The table lists the elastic constant C11 and elastic constant C12 of 11 crystals of the CsCl type. All values were calculated with PBEsol in the unnamed plane-wave code.

| crystal | C11 (GPa) | C12 (GPa) |
|---|---|---|
| ZrOs | 387 | 144 |
| AlRu | 342 | 159 |
| AlIr | 329 | 207 |
| TaCu | 230 | 194 |
| ScCo | 210 | 93 |
| YZn | 97 | 52 |
| ScCd | 96 | 66 |
| LaIn | 65 | 49 |
| LaCd | 58 | 46 |
| SrCd | 44 | 20 |
| CaLa | 34 | 21 |

In most pairs of crystals, the one with the higher elastic constant C11 also had the higher elastic constant C12. An example that did not follow was ZrOs against AlIr. The elastic constant C11 was 387 GPa for ZrOs and 329 GPa for AlIr, yet the elastic constant C12 of ZrOs (144 GPa) was lower than that of AlIr (207 GPa).